The table below lists the maximum gap near the Fermi level, change in volume per atom and distance to the site's neighbours of 11 zinc-doped crystals, all calculated with r2SCAN+D3(BJ) in the unnamed code.

<table>
<tr><th>crystal</th><th>crystal structure</th><th>defect</th><th>max. gap near the Fermi level (eV)</th><th>change in volume (%)</th><th>mean distance to neighbours (Å)</th></tr>
<tr><td>BP</td><td>wurtzite</td><td>Zn-doped, cell of 72 atoms</td><td>0.9</td><td>1.5</td><td>2.1701</td></tr>
<tr><td>YAlO3</td><td>R32</td><td>Zn-doped, cell of 40 atoms</td><td>4.7</td><td>1.5</td><td>2.1850</td></tr>
<tr><td>Ga3InCu4O8</td><td>P2/m</td><td>Zn-doped, cell of 32 atoms</td><td>0.7</td><td>1.2</td><td>1.9175</td></tr>
<tr><td>TiAl2O5</td><td>Cmcm</td><td>Zn-doped, cell of 48 atoms</td><td>3.0</td><td>1.2</td><td>2.0221</td></tr>
<tr><td>YGaO3</td><td>P6_3cm</td><td>Zn-doped, cell of 30 atoms</td><td>3.3</td><td>0.5</td><td>2.0250</td></tr>
<tr><td>CuBS2</td><td>I-42d</td><td>Zn-doped, cell of 40 atoms</td><td>1.8</td><td>0.5</td><td>2.2974</td></tr>
<tr><td>LaGaSe2O</td><td>Pca2_1</td><td>Zn-doped, cell of 40 atoms</td><td>2.0</td><td>-0.6</td><td>2.4342</td></tr>
<tr><td>GeS2</td><td>P4_2/nmc</td><td>Zn-doped, cell of 24 atoms</td><td>1.5</td><td>-0.7</td><td>2.2869</td></tr>
<tr><td>Al4Se3S</td><td>P3m1</td><td>Zn-doped, cell of 32 atoms</td><td>1.1</td><td>-0.7</td><td>2.4564</td></tr>
<tr><td>InSe</td><td>P6_3/mmc</td><td>Zn-doped, cell of 32 atoms</td><td>0.2</td><td>-0.8</td><td>2.6573</td></tr>
<tr><td>CdCu2SiS4</td><td>Pmn2_1</td><td>Zn-doped, cell of 32 atoms</td><td>1.6</td><td>-1.6</td><td>2.3601</td></tr>
</table>

Averaged over the 4 crystals that contain sulfur, the change in volume per atom is -0.6 %, compared with 0.6 % for the others. The distance to the site's neighbours and the change in volume per atom broadly move in opposite directions. Where the distance to the site's neighbours is larger, the change in volume per atom is usually smaller. Comparing Zn-doped BP with Zn-doped Ga3InCu4O8 shows a departure from the tendency: Zn-doped BP has the larger distance to the site's neighbours (2.1701 Å versus 1.9175 Å) but the larger change in volume per atom (1.5 % versus 1.2 %). Zn-doped YAlO3 and Zn-doped TiAl2O5 also go against the tendency. Although the distance to the site's neighbours of Zn-doped YAlO3 is larger (2.1850 Å compared with 2.0221 Å for Zn-doped TiAl2O5), its change in volume per atom of 1.5 % is larger than the 1.2 % found for Zn-doped TiAl2O5.